Listed here are 16 films with (11-20) faces together with their band gap, work function and surface energy, each obtained from a PBEsol calculation in VASP.

```
crystal	crystal structure	film	band gap (eV)	work function (eV)	surface energy (J/m²)
LiPd(11-20)	WC type	8.2 Å	0.000	3.658	1.36
MgZr(11-20)	R-3m	7.6 Å	0.000	3.475	1.45
TiN(11-20)	WC type	7.2 Å	0.000	3.931	2.55
V2PC(11-20)	P6_3/mmc	7.6 Å	0.000	4.480	2.89
Cu3Au(11-20)	R-3m	8.1 Å	0.000	4.767	1.41
Ca4Sb2Se(11-20)	P-6m2	9.9 Å	0.000	2.256	0.46
Co3Ru4(11-20)	R-3m	6.5 Å	0.000	4.585	2.97
Bi(11-20)	R-3m	4.5 Å	0.000	4.040	0.33
IrRu(11-20)	R-3m	8.1 Å	0.000	4.692	3.40
Hf4CN3(11-20)	R-3m	6.4 Å	0.000	3.507	3.31
Co2NiMo2Si4(11-20)	P3m1	5.6 Å	0.000	4.580	2.08
Al2CoCu3(11-20)	R-3m	3.9 Å	0.000	4.457	1.22
FePd(11-20)	R-3m	5.3 Å	0.000	4.526	2.01
HfTiCN(11-20)	R3m	4.7 Å	0.000	3.577	3.55
NbN(11-20)	WC type	5.9 Å	0.000	4.075	3.17
Ti(11-20)	P6/mmm	11.3 Å	0.000	4.491	2.24
```

Of the crystals in the table, HfTiCN(11-20) has the highest surface energy, at 3.55 J/m², and Bi(11-20) has the lowest, at 0.33 J/m². The surface energy and the work function show no clear relation in this table.